Formation energy, mean nearest-neighbour distance and band gap of crystals of space group Imm2: calculated values

Using Quantum ESPRESSO 7.5 with LDA, I calculated the formation energy, mean nearest-neighbour distance and band gap of 18 crystals of space group Imm2, and these are the values. Unlike the other columns, the mean atomic mass follows directly from the formula.

| crystal | formation energy (eV/atom) | mean atomic mass (u) | mean nearest-neighbour distance (Å) | band gap (eV) |
|---|---|---|---|---|
| AgAuSn2 | -0.125 | 135.56 | 2.76 | 0.000 |
| In3SbAsP | -0.134 | 95.35 | 2.61 | 0.000 |
| CuAuSn2 | -0.141 | 124.48 | 2.61 | 0.000 |
| Hf3Si3As8 | -0.189 | 87.08 | 2.46 | 0.000 |
| Hf3Si3P8 | -0.337 | 61.97 | 2.33 | 0.000 |
| Al3SbAsP | -0.362 | 51.43 | 2.45 | 0.992 |
| Al3As2P | -0.510 | 43.63 | 2.38 | 1.287 |
| Cr3MoN2 | -0.589 | 46.66 | 1.93 | 0.000 |
| Ti3Al6CuPt2 | -0.626 | 63.27 | 2.65 | 0.000 |
| YScInN3 | -1.433 | 48.45 | 2.26 | 1.088 |
| Hf3Si3N8 | -1.438 | 52.27 | 1.86 | 1.538 |
| YScGaN3 | -1.463 | 40.93 | 2.17 | 0.827 |
| Hf3MoN4 | -1.766 | 85.93 | 2.18 | 0.000 |
| BaSrCuO3 | -2.325 | 56.08 | 2.12 | 0.000 |
| SrCaSn2O6 | -2.596 | 46.11 | 2.11 | 2.371 |
| HfTiV2O8 | -3.140 | 38.02 | 1.88 | 0.000 |
| SrCaZr2O6 | -3.676 | 40.61 | 2.13 | 3.715 |
| SrCaHf2O6 | -3.771 | 58.07 | 2.12 | 4.152 |

The mean nearest-neighbour distance and the formation energy tend to go together: a larger mean nearest-neighbour distance mostly comes with a higher formation energy. Compared with Hf3Si3N8, SrCaZr2O6 has a larger mean nearest-neighbour distance (2.13 Å against 1.86 Å) and still a formation energy that is lower (-3.676 eV/atom against -1.438 eV/atom). With a mean nearest-neighbour distance of 1.86 Å for Hf3Si3N8 and 1.88 Å for HfTiV2O8, the two are close, yet the formation energy differs clearly: -1.438 eV/atom against -3.140 eV/atom. Along Hf3Si3N8 1.86 Å, Hf3Si3P8 2.33 Å, Hf3Si3As8 2.46 Å, one element goes down a group of the periodic table and the mean nearest-neighbour distance goes up throughout. The largest mean nearest-neighbour distance I found is that of AgAuSn2 (2.76 Å). The smallest mean nearest-neighbour distance is that of Hf3Si3N8 (1.86 Å).

Some of these crystals exist only on paper, and calculations like these do not tell whether all of them can be made.